Results for crystals that contain oxygen: minimum direct gap and effective electron mass

For this table we calculated the minimum direct gap and effective electron mass of 9 crystals that contain oxygen, using PBEsol as implemented in CP2K 2026.2. The geometries going into these calculations come from a prior relaxation with r2SCAN. Mean atomic masses are taken from the formulas and are not part of the calculated output.

| crystal | minimum direct gap (eV) | electron mass (mₑ) | mean atomic mass (u) |
|---|---|---|---|
| LaYO3 (P3m1) | 3.75 | 0.990 | 55.2 |
| Sc2AlBiO6 (R3) | 2.66 | 0.902 | 42.2 |
| KLaHfO4 (P4/nmm) | 3.64 | 0.893 | 60.1 |
| Sr2LiReO6 (Fm-3m) | 1.89 | 0.891 | 46.4 |
| BaSr2Zr3O9 (P4/mmm) | 3.46 | 0.465 | 48.7 |
| BaSrZr2O6 (Fm-3m) | 3.13 | 0.459 | 50.3 |
| LaMgAlO4 (Aem2) | 2.44 | 0.407 | 36.3 |
| Sr2MgTeO6 (Fm-3m) | 2.47 | 0.358 | 42.3 |
| BaAl2SnO6 (I-42m) | 0.90 | 0.248 | 40.6 |

Looking at mean atomic mass and minimum direct gap side by side, most crystals with a higher mean atomic mass also show a larger minimum direct gap. An example that goes the other way: the mean atomic mass of Sr2LiReO6 (46.4 u) is higher than that of Sc2AlBiO6 (42.2 u), and still Sr2LiReO6 has a smaller minimum direct gap, 1.89 eV compared with 2.66 eV. If you split the table, the 3 crystals that contain aluminium come to a mean minimum direct gap of 2.00 eV, compared with 3.06 eV for the rest.